**Table of Debye temperature, basal-plane phonon-limited electron mobility at 300 K and density for crystals that contain silicon**

The table below contains 8 crystals that contain silicon, together with their Debye temperature, basal-plane phonon-limited electron mobility at 300 K and density as calculated in Quantum ESPRESSO with PBEsol. The mobility also draws on other calculations: HSE06 bands from VASP, and GGA electron–phonon couplings from Quantum ESPRESSO. The mean atomic masses are obtained from the formulas, not from the calculations.

```json
[
  {"crystal": "TiSi2C3 (I-4m2)", "mean atomic mass (u)": 23, "elastic Debye temperature (K)": 724, "basal-plane phonon-limited electron mobility at 300 K (cm²/(V s))": 96.5, "density (g/cm³)": 3.465},
  {"crystal": "CaGaSiH (P3m1)", "mean atomic mass (u)": 35, "elastic Debye temperature (K)": 464, "basal-plane phonon-limited electron mobility at 300 K (cm²/(V s))": 355.0, "density (g/cm³)": 3.507},
  {"crystal": "BaAlSiH (P3m1)", "mean atomic mass (u)": 48, "elastic Debye temperature (K)": 389, "basal-plane phonon-limited electron mobility at 300 K (cm²/(V s))": 163.1, "density (g/cm³)": 3.946},
  {"crystal": "SiO2 (rutile)", "mean atomic mass (u)": 20, "elastic Debye temperature (K)": 1166, "basal-plane phonon-limited electron mobility at 300 K (cm²/(V s))": 340.0, "density (g/cm³)": 4.228},
  {"crystal": "SrGaSiH (P3m1)", "mean atomic mass (u)": 47, "elastic Debye temperature (K)": 407, "basal-plane phonon-limited electron mobility at 300 K (cm²/(V s))": 328.7, "density (g/cm³)": 4.296},
  {"crystal": "ZnSiN2 (R3m)", "mean atomic mass (u)": 30, "elastic Debye temperature (K)": 666, "basal-plane phonon-limited electron mobility at 300 K (cm²/(V s))": 923.8, "density (g/cm³)": 4.835},
  {"crystal": "ZnSiN2 (P3m1)", "mean atomic mass (u)": 30, "elastic Debye temperature (K)": 673, "basal-plane phonon-limited electron mobility at 300 K (cm²/(V s))": 485.2, "density (g/cm³)": 4.839},
  {"crystal": "HfSiC2 (P3m1)", "mean atomic mass (u)": 58, "elastic Debye temperature (K)": 416, "basal-plane phonon-limited electron mobility at 300 K (cm²/(V s))": 790.6, "density (g/cm³)": 7.390}
]
```

The basal-plane phonon-limited electron mobility at 300 K broadly follows the density: where the density is higher, the basal-plane phonon-limited electron mobility at 300 K is mostly higher too. An exception is found in SrGaSiH and CaGaSiH: although the density of SrGaSiH is higher (4.296 g/cm³ against 3.507 g/cm³), its basal-plane phonon-limited electron mobility at 300 K is lower than that of CaGaSiH (328.7 cm²/(V s) against 355.0 cm²/(V s)). Of all crystals listed, ZnSiN2 (R3m) has the highest basal-plane phonon-limited electron mobility at 300 K (923.8 cm²/(V s)), while TiSi2C3 has the lowest (96.5 cm²/(V s)).